For 6 crystals of space group I4mm, the density, electronic permittivity, Debye temperature and birefringence were calculated with PBEsol, using the unnamed code. The results are collected in the following table.

| crystal | density (g/cm³) | electronic relative permittivity | elastic Debye temperature (K) | birefringence, extraordinary less ordinary index |
|---|---|---|---|---|
| Ac4BrCl3O4 | 7.5 | 4.26 | 253.0 | -0.0301 |
| Ac4Br3ClO4 | 7.8 | 4.46 | 241.9 | -0.0297 |
| Ba4I2BrClF4 | 5.2 | 3.47 | 190.9 | -0.0431 |
| Cs4Ca4SbAs2P | 3.7 | 6.25 | 165.8 | -0.0560 |
| Cs2PtClF5 | 5.0 | 2.51 | 141.4 | 0.0312 |
| Cs2PtCl5F | 4.2 | 3.06 | 134.2 | -0.0749 |

Crystals with a higher Debye temperature tended to have a higher density as well. An exception was found in Ac4BrCl3O4 and Ac4Br3ClO4. Although the Debye temperature was higher for Ac4BrCl3O4 (253.0 K) than for Ac4Br3ClO4 (241.9 K), the density of Ac4BrCl3O4 was lower: 7.5 g/cm³ against 7.8 g/cm³. The mean Debye temperature was 228.6 K for the 3 crystals that contain bromine and 147.1 K for the others. The values of the Debye temperature spanned the range between Cs2PtCl5F, with 134.2 K, and Ac4BrCl3O4, with 253.0 K.